The following table gathers calculated values of the density, volume per atom and effective electron mass for 9 crystals that contain arsenic. All of them come from WC calculations carried out in SIESTA 5.4.2.

```json
[
  {"crystal": "Ag3AsO3", "structure": "R3c", "density (g/cm³)": 7.61, "volume per atom (Å³)": 13.921, "electron mass (mₑ)": 1.225},
  {"crystal": "Ba2LaAsO6", "structure": "Fm-3m", "density (g/cm³)": 6.52, "volume per atom (Å³)": 14.896, "electron mass (mₑ)": 0.483},
  {"crystal": "InAsO4", "structure": "I4_1/a", "density (g/cm³)": 6.33, "volume per atom (Å³)": 11.096, "electron mass (mₑ)": 0.166},
  {"crystal": "SbAsO4", "structure": "I4_1/a", "density (g/cm³)": 5.84, "volume per atom (Å³)": 12.348, "electron mass (mₑ)": 0.581},
  {"crystal": "B2SbAs", "structure": "Cm", "density (g/cm³)": 5.66, "volume per atom (Å³)": 15.998, "electron mass (mₑ)": 0.289},
  {"crystal": "MgSnAs2", "structure": "I-42d", "density (g/cm³)": 4.32, "volume per atom (Å³)": 28.137, "electron mass (mₑ)": 0.043},
  {"crystal": "KMgZn3AsO3", "structure": "Amm2", "density (g/cm³)": 4.24, "volume per atom (Å³)": 16.657, "electron mass (mₑ)": 0.084},
  {"crystal": "KMg2Zn2AsO3", "structure": "Amm2", "density (g/cm³)": 3.73, "volume per atom (Å³)": 16.874, "electron mass (mₑ)": 0.081},
  {"crystal": "CaMgAsI", "structure": "Pmm2", "density (g/cm³)": 3.10, "volume per atom (Å³)": 35.695, "electron mass (mₑ)": 0.205}
]
```

The density is highest for Ag3AsO3 (7.61 g/cm³) and lowest for CaMgAsI (3.10 g/cm³). Crystals with a larger volume per atom mostly show a lower density, even if a few do not follow this pattern. The tendency breaks down for Ag3AsO3 and InAsO4: Ag3AsO3 has the larger volume per atom of the two (13.921 Å³ against 11.096 Å³), yet its density (7.61 g/cm³) is higher than that of InAsO4 (6.33 g/cm³). The mean atomic mass explains the result. It is 64 u for Ag3AsO3 and 42 u for InAsO4, and this difference more than makes up for the larger volume per atom of Ag3AsO3, so Ag3AsO3 has the higher density. If we separate out the 4 crystals that contain magnesium, their mean density comes to 3.85 g/cm³, while the rest average 6.39 g/cm³.